### Crystals that contain oxygen: band gap and maximum atomic spin moment

For 9 crystals that contain oxygen, the band gap and maximum atomic spin moment given here were computed at the PBE level using FLEUR MaX-R8.1. Structural relaxation was carried out beforehand with PBEsol, and the resulting structures were used without further change. The mean atomic mass is not a calculated result but follows directly from the chemical formula.

| crystal | structure | mean atomic mass (u) | band gap (eV) | max. spin moment of an atom (μB) |
|---|---|---|---|---|
| NdAlO3 | cubic perovskite | 44 | 0.0 | 3.0 |
| NbVO4 | Pc | 35 | 0.0 | 1.5 |
| TiVO4 | P-42_1m | 27 | 0.0 | 0.8 |
| ZnCoO2 | R-3m | 39 | 0.0 | 2.5 |
| MgCoO2 | P3m1 | 29 | 0.2 | 2.5 |
| CrO2 | fluorite | 28 | 0.7 | 1.9 |
| MnO | R-3m | 35 | 1.0 | 4.2 |
| Li2MnO2 | P-3m1 | 20 | 1.1 | 4.4 |
| GdYO3 | P3m1 | 59 | 3.3 | 6.9 |

In general, the maximum atomic spin moment rises with the band gap, though not in every case. The trend does not hold for CrO2 and NdAlO3. Although the band gap of CrO2 is larger (0.7 eV compared with 0.0 eV), its maximum atomic spin moment of 1.9 μB is smaller than the 3.0 μB of NdAlO3.